Calculations with PBEsol, run in GPAW 26.7.0, provide the volume per atom and density of states near the Fermi level of the 8 crystals of space group P2/m listed below. Unlike the other columns, the mean atomic mass is determined by the formula alone and was not calculated.

```json
[
  {"crystal": "HfNb2MoN4", "volume per atom (Å³)": 10.6, "DOS within 0.2 eV of the Fermi level (states/eV per atom)": 0.27, "mean atomic mass (u)": 65},
  {"crystal": "Al2Cu", "volume per atom (Å³)": 14.3, "DOS within 0.2 eV of the Fermi level (states/eV per atom)": 0.29, "mean atomic mass (u)": 39},
  {"crystal": "ReW3", "volume per atom (Å³)": 15.4, "DOS within 0.2 eV of the Fermi level (states/eV per atom)": 0.72, "mean atomic mass (u)": 184},
  {"crystal": "TiTa2VSi4", "volume per atom (Å³)": 15.9, "DOS within 0.2 eV of the Fermi level (states/eV per atom)": 0.68, "mean atomic mass (u)": 72},
  {"crystal": "TiTa2W3", "volume per atom (Å³)": 16.3, "DOS within 0.2 eV of the Fermi level (states/eV per atom)": 0.97, "mean atomic mass (u)": 160},
  {"crystal": "Cu3AuSb4", "volume per atom (Å³)": 20.0, "DOS within 0.2 eV of the Fermi level (states/eV per atom)": 0.41, "mean atomic mass (u)": 109},
  {"crystal": "CuAgAu2Sn4", "volume per atom (Å³)": 21.4, "DOS within 0.2 eV of the Fermi level (states/eV per atom)": 0.33, "mean atomic mass (u)": 130},
  {"crystal": "Ag3PtSn4", "volume per atom (Å³)": 21.7, "DOS within 0.2 eV of the Fermi level (states/eV per atom)": 0.36, "mean atomic mass (u)": 124}
]
```

A higher density of states near the Fermi level is usually accompanied by a higher mean atomic mass in this table. Not every crystal fits. TiTa2VSi4 has a higher density of states near the Fermi level than CuAgAu2Sn4 (0.68 states/eV per atom against 0.33 states/eV per atom), but a lower mean atomic mass (72 u against 130 u). Among the crystals in the table, TiTa2W3 has the highest density of states near the Fermi level, at 0.97 states/eV per atom, while HfNb2MoN4 has the lowest, at 0.27 states/eV per atom.